**Point defects in crystals that contain sulfur compared by defect formation energy and gap between filled and empty levels**

The table lists the defect formation energy and gap between filled and empty levels of 8 point defects in crystals that contain sulfur, calculated with PBE+D3(BJ) in Quantum ESPRESSO 7.5.

| crystal | crystal structure | defect | defect formation energy (eV) | gap between filled and empty levels (eV) |
|---|---|---|---|---|
| GaInS2 | P-6m2 | In-on-Ga antisite, cell of 32 atoms | 0.259 | 1.038 |
| Al4Te2SeS | P3m1 | Se-on-S antisite, cell of 32 atoms | 0.321 | 0.816 |
| Sb2SeSI2 | Pmn2_1 | Sb-on-I antisite (site 2 of 2), cell of 24 atoms | 2.389 | 0.551 |
| Ga3In5Se5S3 | Cm | Se-on-In antisite (site 5 of 5), cell of 32 atoms | 2.100 | 0.344 |
| Sn2Se3S | P3m1 | Se vacancy (site 2 of 3), cell of 23 atoms | 1.345 | 0.097 |
| In2SeS | R3m | In vacancy (next to 1 In and 3 Se), cell of 27 atoms | 2.549 | 0.000 |
| In4TeSe2S | P3m1 | In vacancy (site 3 of 4), cell of 31 atoms | 2.609 | 0.000 |
| CuBiSCl2 | Cmcm | Bi interstitial, cell of 31 atoms | 3.191 | 0.000 |

The defect formation energy and the gap between filled and empty levels largely move in opposite directions. The Sb-on-I antisite in Sb2SeSI2 and the Se vacancy in Sn2Se3S go against this tendency: the Sb-on-I antisite in Sb2SeSI2 has the higher defect formation energy (2.389 eV against 1.345 eV), yet its gap between filled and empty levels is larger (0.551 eV against 0.097 eV).